## Calculated formation energies in crystals that contain nickel

Calculated formation energies are given here for 9 crystals that contain nickel. The method is r2SCAN, and the program is GPAW. Unlike the other columns, the mean atomic mass follows directly from the formula.

```
crystal     structure  formation energy (eV/atom)  mean atomic mass (u)
Ni3Ag3Sn2          Pm                        0.09                    92
TaNi3            Pmmn                       −0.33                    89
CoNi2PtGe4         Pm                       −0.30                    83
Al4NiPt2Ru       Cmmm                       −0.88                    82
HfNi2Si          Pmma                       −0.58                    81
Ni3Sn            Pmmn                       −0.12                    74
NiGe             Pnma                       −0.27                    66
NiCu5            C2/m                        0.02                    63
Al3CoNiRu       P-3m1                       −0.65                    50
```

In this table the mean atomic mass and the formation energy show no clear relation. The formation energy is highest for Ni3Ag3Sn2 (0.09 eV/atom). It is lowest for Al4NiPt2Ru (−0.88 eV/atom).